## Carbon-doped crystals that contain nitrogen: gap between filled and empty levels and maximum atomic spin moment

Below you'll find gap between filled and empty levels and maximum atomic spin moment for 10 carbon-doped crystals that contain nitrogen. These are calculated values (r2SCAN, run in VASP). For the geometries, I used structures that had already been relaxed with PBEsol, a different method.

| crystal | crystal structure | defect | gap between filled and empty levels (eV) | max. spin moment of an atom (μB) |
|---|---|---|---|---|
| Ge3N4 | P6_3/m | C-doped, cell of 28 atoms | 1.28 | 0.42 |
| LiH2N | I-4 | C-doped, cell of 32 atoms | 2.36 | 0.42 |
| Si5GeN8 | I-4 | C-doped, cell of 28 atoms | 1.68 | 0.40 |
| Si3N4 | P31c | C-doped, cell of 28 atoms | 1.75 | 0.39 |
| Si2GeN4 | Cc | C-doped, cell of 28 atoms | 1.63 | 0.38 |
| Si3Ge3N8 | R3 | C-doped, cell of 28 atoms | 1.63 | 0.38 |
| AlN | wurtzite | C-doped, cell of 36 atoms | 0.79 | 0.31 |
| GaAlN2 | P3m1 | C-doped, cell of 36 atoms | 0.00 | 0.26 |
| InAlN2 | R3m | C-doped, cell of 28 atoms | 0.00 | 0.25 |
| Al2GaN3 | I4/mmm | C-doped, cell of 30 atoms | 0.00 | 0.20 |

Split the table by whether the crystals contain aluminium: the 4 that do average 0.26 μB in maximum atomic spin moment, the others 0.40 μB. Broadly, the crystals with a larger gap between filled and empty levels are the ones with a larger maximum atomic spin moment, though there are exceptions. C-doped Si3N4 doesn't fit that tendency. Its gap between filled and empty levels is larger than that of C-doped Ge3N4 (1.75 eV against 1.28 eV), yet its maximum atomic spin moment is smaller (0.39 μB against 0.42 μB).